Mean nearest-neighbour distance, Young's modulus and bulk modulus across crystals of space group Amm2 that contain oxygen, as calculated

Each of the 6 crystals of space group Amm2 that contain oxygen in this table has its mean nearest-neighbour distance, Young's modulus and bulk modulus from a PBE calculation run in VASP 6.6.1.

```
crystal	mean nearest-neighbour distance (Å)	Young's modulus (GPa)	bulk modulus (GPa)
ScNbGe2O6	1.93	71	78.5
Li8SiGeO8	1.82	131	87.2
Ba2TiPbO6	2.14	141	93.4
CaZn3O4	2.02	72	100.1
MgZn2CdO4	2.02	80	104.0
Ba2TiSnO6	2.14	196	121.7
```

Where the mean nearest-neighbour distance is larger, the bulk modulus is usually higher too. Ba2TiPbO6 and MgZn2CdO4 do not fit the pattern. The mean nearest-neighbour distance of Ba2TiPbO6, 2.14 Å, is larger than that of MgZn2CdO4, 2.02 Å, but its bulk modulus is lower: 93.4 GPa versus 104.0 GPa.